### Selenium-doped crystals: change in volume per atom and distance to the site's neighbours

We calculated the change in volume per atom and distance to the site's neighbours of 9 selenium-doped crystals. The method was PET-OMat-S+D3(BJ), and the program was UPET 0.3.1.

```
crystal     crystal structure                      defect  change in volume (%)  mean distance to neighbours (Å)
CaH2CClO3                C2/m  Se-doped, cell of 32 atoms                  0.65                           2.1369
CaSiO3       cubic perovskite  Se-doped, cell of 40 atoms                  6.27                           2.1782
Si3N4                   I-43d  Se-doped, cell of 28 atoms                  5.53                           2.1801
HgS                    P3_221  Se-doped, cell of 24 atoms                  0.90                           2.5208
WMoS4                      Cm  Se-doped, cell of 36 atoms                  0.54                           2.5282
Ga3As2P                  P3m1  Se-doped, cell of 24 atoms                  2.02                           2.5663
MgI2                CdI2 type  Se-doped, cell of 27 atoms                 -1.59                           2.5692
Mg6BiSbAs2               Fmm2  Se-doped, cell of 50 atoms                  0.58                           2.8009
Sr2CrClO4                Pbcm  Se-doped, cell of 32 atoms                 -0.19                           3.5381
```

Change in volume per atom and distance to the site's neighbours tend to move in opposite directions. Where the change in volume per atom is larger, the distance to the site's neighbours is usually smaller. Se-doped Si3N4 and Se-doped CaH2CClO3 run against this trend. Se-doped Si3N4 has the larger change in volume per atom (5.53 % against 0.65 %). Yet its distance to the site's neighbours is larger, at 2.1801 Å against 2.1369 Å.